**Record of maximum shift of a host atom and outward shift of the neighbours for point defects in crystals that contain carbon**

This entry records the maximum shift of a host atom and outward shift of the neighbours of 8 point defects in crystals that contain carbon. The values came from GFN1-xTB calculations run in tblite.

```
crystal    crystal structure                                                                               defect  max. shift of a host atom (Å)  mean outward shift of neighbours (Å)
Si6SnC                   R3m                                                          C vacancy, cell of 31 atoms                           1.49                                 0.379
Ti8CN3                 P-4m2                                            N vacancy (site 2 of 2), cell of 23 atoms                           0.08                                -0.025
Ti3CN2                I4/mmm                                   Ti vacancy (next to 4 C and 2 N), cell of 29 atoms                           0.07                                 0.057
SiGe4C5                   Cm                                     Si-on-C antisite (site 1 of 5), cell of 30 atoms                           0.27                                 0.258
Ti8C5                   R-3m                                            C vacancy (site 1 of 3), cell of 25 atoms                           0.03                                -0.008
HfTi3CN3                 R3m  N vacancy (site 3 of 3), +4.5% biaxial strain in the (0001) plane, cell of 31 atoms                           0.04                                 0.002
Ti4CN3                  Cmmm                                   Ti vacancy (next to 2 C and 4 N), cell of 31 atoms                           0.11                                 0.084
Hf2Ti6CN7             I4/mmm                                                         Hf vacancy, cell of 31 atoms                           0.12                                 0.002
```

The maximum shift of a host atom was largest for the C vacancy in Si6SnC (1.49 Å) and smallest for the C vacancy in Ti8C5 (0.03 Å). In most cases, a crystal with a larger outward shift of the neighbours also showed a larger maximum shift of a host atom. One case ran the other way: the N vacancy in HfTi3CN3, with the larger outward shift of the neighbours (0.002 Å against -0.025 Å for the N vacancy in Ti8CN3), had a maximum shift of a host atom of 0.04 Å, smaller than the 0.08 Å of the N vacancy in Ti8CN3. For the 5 crystals that contain nitrogen, the mean maximum shift of a host atom came to 0.08 Å. For the remaining crystals it came to 0.60 Å.